### Point defects in crystals that contain silicon: computed density of states near the Fermi level and defect formation energy

Each row is one of 9 point defects in crystals that contain silicon. The columns hold the density of states near the Fermi level and defect formation energy. We calculated them in VASP with PBEsol.

```
crystal,crystal structure,defect,DOS within 0.4 eV of the Fermi level (states/eV per atom),defect formation energy (eV)
SiGe3Sn2,P3m1,"Ge-on-Si antisite, cell of 24 atoms",0.09,-0.159
CoNiSi4,R-3m,"Ni interstitial, cell of 25 atoms",0.21,0.505
Pt2SiGe,P4mm,"Pt-on-Ge antisite, cell of 32 atoms",0.22,0.761
Co2PdPtSi4,Pm,"Pt-on-Co antisite (next to 2 Co, 2 Pd and 6 Si), cell of 32 atoms",0.26,-0.116
ZrTi3Si4,Pm,"Zr-on-Ti antisite (site 2 of 3), cell of 32 atoms",0.38,-0.069
HfTiSi2,Pmn2_1,"Hf vacancy, cell of 31 atoms",0.44,3.888
HfNi2Si2,I4/mmm,"Hf-on-Ni antisite, cell of 25 atoms",0.44,2.771
NdRh2Si2,I4/mmm,"Nd-on-Rh antisite, cell of 25 atoms",0.45,3.932
HfTaSi2,R-3m,"Hf vacancy, cell of 27 atoms",0.55,2.424
```

The defect formation energy spans a range from -0.159 eV for the Ge-on-Si antisite in SiGe3Sn2 to 3.932 eV for the Nd-on-Rh antisite in NdRh2Si2. In most cases a higher defect formation energy goes with a higher density of states near the Fermi level. Compare the Ni interstitial in CoNiSi4 with the Pt-on-Co antisite in Co2PdPtSi4. The defect formation energy is 0.505 eV for the Ni interstitial in CoNiSi4 and -0.116 eV for the Pt-on-Co antisite in Co2PdPtSi4. By the tendency, you would expect the opposite of what we find: the density of states near the Fermi level of the Ni interstitial in CoNiSi4 is lower, 0.21 states/eV per atom against 0.26 states/eV per atom. Among the crystals that contain hafnium, 3 in all, the mean defect formation energy is 3.028 eV. Among the others it is 0.809 eV.

We treat the defects as neutral. Atoms added or removed are exchanged with the pure elements, and the energies are given on that basis.